**Calculated density of states near the Fermi level and Drude plasma energy of elemental crystals**

The calculations used AM05 in Elk and cover 12 elemental crystals. For each, the table gives the density of states near the Fermi level and Drude plasma energy. The crystal structures had been relaxed beforehand with a different method, PBEsol.

| crystal | structure | DOS within 0.2 eV of the Fermi level (states/eV per atom) | Drude plasma energy (eV) |
|---|---|---|---|
| Na | fcc | 0.462 | 6.023 |
| Cu | fcc | 0.299 | 9.070 |
| Na | bcc | 0.463 | 6.018 |
| W | bcc | 0.447 | 7.768 |
| Nb | bcc | 1.485 | 9.413 |
| Mo | bcc | 0.609 | 8.806 |
| Ta | bcc | 1.299 | 9.068 |
| Ba | bcc | 1.241 | 3.051 |
| In | I4/mmm | 0.449 | 10.757 |
| Ca | fcc | 1.291 | 4.116 |
| Sr | bcc | 1.158 | 2.538 |
| Au | fcc | 0.284 | 8.928 |

Across the table, the density of states near the Fermi level spans from 0.284 states/eV per atom for Au up to 1.485 states/eV per atom for Nb. We find no clear link between the Drude plasma energy and the density of states near the Fermi level in this set. Despite a similar Drude plasma energy, 9.070 eV for Cu and 9.068 eV for Ta, the two crystals differ clearly in density of states near the Fermi level: 0.299 states/eV per atom against 1.299 states/eV per atom.